# Table: volume per atom and elastic constant C12 for crystals of space group I4/mmm that contain fluorine

For 8 crystals of space group I4/mmm that contain fluorine I calculated the volume per atom and elastic constant C12 with SevenNet-l3i5, using SevenNet 0.13.0, and the following table sets out the results.

| crystal | volume per atom (Å³) | C12 (GPa) |
|---|---|---|
| Li4CuF5 | 9.6 | 49.34 |
| Mg3In2O5F2 | 13.5 | 129.85 |
| Sr2Ti2P2OF2 | 17.4 | 52.86 |
| K2CaF4 | 19.3 | 10.63 |
| Cs2CdF4 | 22.3 | 16.26 |
| Cs2RbF3 | 27.2 | 15.80 |
| Cs2CdCl2F2 | 30.9 | 4.97 |
| NaLi2F3 | 10.3 | 31.62 |

I find the highest elastic constant C12 for Mg3In2O5F2, at 129.85 GPa, and the lowest for Cs2CdCl2F2, at 4.97 GPa. Where the elastic constant C12 is higher, the volume per atom is mostly smaller. I would point to Mg3In2O5F2 and Li4CuF5 as a case that goes against this. Although Mg3In2O5F2 has the higher elastic constant C12 (129.85 GPa, compared with 49.34 GPa), its volume per atom (13.5 Å³) is larger than that of Li4CuF5 (9.6 Å³). Sr2Ti2P2OF2 and NaLi2F3 break the tendency too. I get a higher elastic constant C12 for Sr2Ti2P2OF2 (52.86 GPa, compared with 31.62 GPa for NaLi2F3), but the volume per atom of Sr2Ti2P2OF2 is larger, at 17.4 Å³ compared with 10.3 Å³.